# A look at films with (001) faces through their net spin moment per atom, surface energy and mean nearest-neighbour distance

The table below lists the net spin moment per atom, surface energy and mean nearest-neighbour distance of 10 films with (001) faces, all calculated with PBEsol in GPAW 26.7.0.

| crystal | crystal structure | film | net moment per atom (μB) | surface energy (J/m²) | mean nearest-neighbour distance (Å) |
|---|---|---|---|---|---|
| V4GaS8(001) | F-43m | 14.4 Å | 0.266 | 0.37 | 2.280 |
| Mn2AgPdAs2(001) | P-4m2 | 13.0 Å | 1.446 | 0.75 | 2.644 |
| MnAu2(001) | I4/mmm | 4.3 Å | 1.492 | 1.44 | 2.770 |
| NiCu(001) | P4/nmm | 7.0 Å | 0.207 | 1.82 | 2.451 |
| Fe2SiGe(001) | P2_1 | 4.5 Å | 0.865 | 2.08 | 2.313 |
| AlCoRu(001) | Cmcm | 8.5 Å | 0.704 | 2.08 | 2.418 |
| Fe2CoPd(001) | Cmcm | 6.1 Å | 2.031 | 2.17 | 2.446 |
| FeCo(001) | Imma | 11.9 Å | 2.198 | 2.62 | 2.400 |
| Co(001) | fcc | 6.9 Å | 1.722 | 2.97 | 2.412 |
| Fe(001) | bcc | 8.4 Å | 2.536 | 3.05 | 2.426 |

The largest net spin moment per atom belongs to Fe(001) (2.536 μB), while NiCu(001) has the smallest (0.207 μB). The net spin moment per atom and the surface energy are broadly linked, in that crystals with a larger net spin moment per atom mostly show a higher surface energy.

One exception is MnAu2(001). Its net spin moment per atom of 1.492 μB is larger than the 0.704 μB of AlCoRu(001), but its surface energy, at 1.44 J/m², is lower than that of AlCoRu(001), at 2.08 J/m². The 4 crystals that contain iron have a mean net spin moment per atom of 1.907 μB, while the rest average 0.973 μB.